Calculated band gap and effective electron mass for crystals that contain oxygen

I ran PBE+D3(BJ) calculations in GPAW on 14 crystals that contain oxygen, and the table below collects their band gap and effective electron mass. Before these calculations, all structures were relaxed with PBEsol. Mean atomic masses come from the chemical formulas and are not part of the computed results.

| crystal | mean atomic mass (u) | band gap (eV) | electron mass (mₑ) |
|---|---|---|---|
| SiGe2SnO8 (Immm) | 35.0 | 1.8 | 0.248 |
| CdGeH2O4 (Pm) | 31.4 | 1.3 | 0.260 |
| MgZnGeSnO6 (R3) | 37.7 | 2.4 | 0.264 |
| InAgGe2O6 (R-3) | 46.4 | 1.1 | 0.307 |
| CsAgO (I4/mmm) | 85.6 | 1.5 | 0.391 |
| K2Na2Cl2O (I4/mmm) | 30.2 | 1.2 | 0.446 |
| Mg2SiH2O5 (Imm2) | 15.9 | 4.5 | 0.470 |
| RbAgO (I4/mmm) | 69.8 | 1.6 | 0.513 |
| BeO (wurtzite) | 12.5 | 7.6 | 0.545 |
| AlNO4 (P3_221) | 17.5 | 5.5 | 0.557 |
| KBe2BO3F2 (R32) | 17.1 | 6.3 | 0.644 |
| Li8SiGeO8 (Amm2) | 15.8 | 4.7 | 0.650 |
| Cu3AuO2 (R-3m) | 69.9 | 0.4 | 1.048 |
| Cu3AgO2 (R-3m) | 55.1 | 0.7 | 1.128 |

Of all entries, Cu3AgO2 shows the largest effective electron mass, 1.128 mₑ. At the other end is SiGe2SnO8, with 0.248 mₑ. Sorting by mean atomic mass does not bring the effective electron mass into any recognisable order. Caveat: calculations of this kind say nothing about whether all of these crystals can be made, and some have only been described on paper.